Calculated minimum direct gap, formation energy and mean nearest-neighbour distance for crystals of space group Pmm2

Here you will find calculated values of the minimum direct gap, formation energy and mean nearest-neighbour distance for 9 crystals of space group Pmm2. The calculations were done with LDA in CP2K. The mean atomic mass in the table is not a result of the calculations. It follows directly from the chemical formula.

| crystal | minimum direct gap (eV) | formation energy (eV/atom) | mean atomic mass (u) | mean nearest-neighbour distance (Å) |
|---|---|---|---|---|
| Cd4TeSe3 | 0.250 | -0.4813 | 101.77 | 2.638 |
| Zn3HgTe3S | 0.549 | -0.4188 | 101.45 | 2.482 |
| Zn4Te3Se | 1.044 | -0.4750 | 90.41 | 2.519 |
| Zn4TeSe3 | 0.913 | -0.6048 | 78.25 | 2.444 |
| ZnCdSeS | 0.822 | -0.6831 | 72.21 | 2.401 |
| VInPb2O6 | 1.150 | -1.8671 | 67.62 | 1.946 |
| MgCdSeS | 1.438 | -0.9446 | 61.94 | 2.498 |
| MgZnSeS | 1.862 | -1.0268 | 50.18 | 2.384 |
| Y2ScAlN4 | 1.330 | -1.8215 | 38.22 | 2.072 |

In most cases, a crystal whose minimum direct gap is larger has a mean atomic mass that is lower, although there are exceptions. Compare Zn4Te3Se with ZnCdSeS. Although Zn4Te3Se has the larger minimum direct gap (1.044 eV, against 0.822 eV for ZnCdSeS), its mean atomic mass of 90.41 u is higher than the 72.21 u of ZnCdSeS. Of all crystals in the table, MgZnSeS has the largest minimum direct gap (1.862 eV) and Cd4TeSe3 the smallest (0.250 eV). The mean minimum direct gap is 0.689 eV for the 4 crystals that contain tellurium and 1.320 eV for all the others.